### Computed density of states near the Fermi level, work function, surface energy and mean nearest-neighbour distance for films with (110) faces

The table lists density of states near the Fermi level, work function, surface energy and mean nearest-neighbour distance for 15 films with (110) faces, all calculated with PBEsol in VASP 6.6.1.

| crystal | crystal structure | film | DOS within 0.2 eV of the Fermi level (states/eV per atom) | work function (eV) | surface energy (J/m²) | mean nearest-neighbour distance (Å) |
|---|---|---|---|---|---|---|
| TaW3(110) | Fm-3m | 9.0 Å | 0.73 | 4.80 | 3.42 | 2.68 |
| VIr(110) | P4/mmm | 7.7 Å | 1.33 | 4.92 | 3.39 | 2.59 |
| TiNi2W(110) | P4/mmm | 3.7 Å | 1.16 | 4.15 | 2.43 | 2.40 |
| W6C5(110) | C2/m | 8.7 Å | 0.37 | 4.45 | 2.42 | 2.02 |
| Al2RhIr(110) | P4/mmm | 4.2 Å | 0.64 | 4.98 | 2.34 | 2.56 |
| ZrSi2(110) | Cmcm | 7.1 Å | 0.40 | 3.15 | 2.08 | 2.51 |
| MoC(110) | zinc blende | 11.5 Å | 0.54 | 4.92 | 2.00 | 1.98 |
| ScZn(110) | CsCl type | 11.7 Å | 1.04 | 3.91 | 1.46 | 2.83 |
| Ti2NbN3(110) | I4/mmm | 4.3 Å | 0.65 | 2.91 | 1.44 | 2.08 |
| AlPd(110) | CsCl type | 6.5 Å | 0.41 | 4.77 | 1.41 | 2.59 |
| ZnCu(110) | CsCl type | 8.2 Å | 0.30 | 4.76 | 1.34 | 2.52 |
| MnPtSb(110) | half-Heusler | 4.3 Å | 0.70 | 4.49 | 1.22 | 2.54 |
| LiRh2As(110) | Heusler | 10.3 Å | 0.43 | 4.16 | 1.16 | 2.49 |
| ScBi(110) | rock salt | 6.3 Å | 0.65 | 4.07 | 1.10 | 2.92 |
| NaLiO4(110) | P2/m | 7.6 Å | 0.97 | 4.80 | 0.22 | 1.62 |

Across the table, the surface energy and the work function vary without a clear connection. ScZn(110) and Ti2NbN3(110) have nearly the same surface energy, 1.46 J/m² and 1.44 J/m², yet clearly different values of work function: 3.91 eV and 2.91 eV.